For 12 single layers, the table gives the minimum direct gap and ionisation energy as we calculate them with HSE03, using VASP 6.6.1. All structures have already been relaxed with PBE, and we use them as they are.

```
crystal    minimum direct gap (eV)  ionisation energy (eV)
SbAsTe2Se                     1.09                   5.184
WTe2                          1.35                   4.926
TiSnS4                        1.35                   6.863
HfPtSe4                       1.35                   5.609
ZrSnS4                        1.52                   7.125
SnSe2                         1.60                   6.487
HfSnS4                        1.63                   7.146
ZrTiPtS6                      1.80                   6.551
MoS3                          1.99                   7.056
FeCl3                         2.77                   8.565
HfS2                          2.80                   6.878
SnO2                          4.39                   9.411
```

Sorting the rows by minimum direct gap shows that the ionisation energy mostly grows along with it, so a larger minimum direct gap tends to mean a higher ionisation energy. The tendency does not hold for ZrTiPtS6 and ZrSnS4. Although ZrTiPtS6 has the larger minimum direct gap of the two, 1.80 eV against 1.52 eV, its ionisation energy of 6.551 eV is lower than the 7.125 eV of ZrSnS4. A second exception involves HfS2 and HfSnS4: HfS2 has the larger minimum direct gap (2.80 eV against 1.63 eV), yet its ionisation energy is lower than that of HfSnS4 (6.878 eV against 7.146 eV). SbAsTe2Se gives the smallest minimum direct gap we find in this table, 1.09 eV, while SnO2 gives the largest minimum direct gap, 4.39 eV. Averaged over the 3 crystals that contain selenium, the minimum direct gap is 1.35 eV, against 2.18 eV for the remaining crystals.